**Computed substitution energy, change in volume per atom and gap between filled and empty levels for point defects in crystals that contain titanium**

For 11 point defects in crystals that contain titanium, the table gives the substitution energy, change in volume per atom and gap between filled and empty levels. These are calculated values, obtained with HSE06 in the unnamed plane-wave code.

```
crystal    crystal structure                      defect  substitution energy (eV)  change in volume (%)  gap between filled and empty levels (eV)
TiFe4Si3              P4/mmm   P-doped, cell of 32 atoms                     1.854                −0.237                                     0.000
SrTiO3                I4/mcm   Y-doped, cell of 40 atoms                    −0.184                −0.784                                     0.000
Ti4Bi2O11               C2/m   P-doped, cell of 34 atoms                     6.924                 6.048                                     1.205
PbTiO3                  P4mm  As-doped, cell of 40 atoms                     7.450                 0.701                                     1.445
TiBi2O5               Cmc2_1   P-doped, cell of 32 atoms                     5.492                 4.126                                     1.505
Ti3Pb2O8                C2/m  Ga-doped, cell of 26 atoms                     0.093                −1.657                                     1.515
Sr3Ti2O7              I4/mmm  Se-doped, cell of 48 atoms                     5.354                 3.970                                     2.676
TiO2                I4_1/amd  Pd-doped, cell of 30 atoms                     9.825                 0.367                                     3.316
MgTi2O5                 Cmcm   S-doped, cell of 48 atoms                     4.785                 2.513                                     3.519
BaTiO3                   R3m  Mg-doped, cell of 45 atoms                     2.539                −1.016                                     4.120
TiZnO3                   R-3  Cd-doped, cell of 40 atoms                     0.953                 1.817                                     4.835
```

Knowing the substitution energy of a crystal here tells you little about its gap between filled and empty levels. The defect energies are for neutral defects, with atoms exchanged with the pure elements.